# Calculated electronic permittivity and lattice thermal conductivity at 300 K for crystals that contain hafnium

We calculated the electronic permittivity and lattice thermal conductivity at 300 K of 7 crystals that contain hafnium with PBEsol. The calculations were run in VASP 6.6.1, and the results are collected in the table below.

```json
[
  {"crystal": "Sr6HfO8 (Fm-3m)", "electronic relative permittivity": 3.66, "lattice thermal conductivity at 300 K (W/(m K))": 5},
  {"crystal": "ZrHfSi2O8 (I-4m2)", "electronic relative permittivity": 4.08, "lattice thermal conductivity at 300 K (W/(m K))": 17},
  {"crystal": "HfSn3O8 (Cmmm)", "electronic relative permittivity": 4.54, "lattice thermal conductivity at 300 K (W/(m K))": 25},
  {"crystal": "ZrHf3O8 (I-42m)", "electronic relative permittivity": 5.25, "lattice thermal conductivity at 300 K (W/(m K))": 4},
  {"crystal": "Ba2HfTiO6 (P4mm)", "electronic relative permittivity": 5.27, "lattice thermal conductivity at 300 K (W/(m K))": 6},
  {"crystal": "Hf2N2O (I4/mmm)", "electronic relative permittivity": 5.41, "lattice thermal conductivity at 300 K (W/(m K))": 27},
  {"crystal": "Hf3TiO8 (P-43m)", "electronic relative permittivity": 5.54, "lattice thermal conductivity at 300 K (W/(m K))": 4}
]
```

The electronic permittivity ranges from 3.66 for Sr6HfO8 to 5.54 for Hf3TiO8. The electronic permittivity does not follow the lattice thermal conductivity at 300 K in any clear way across the crystals listed.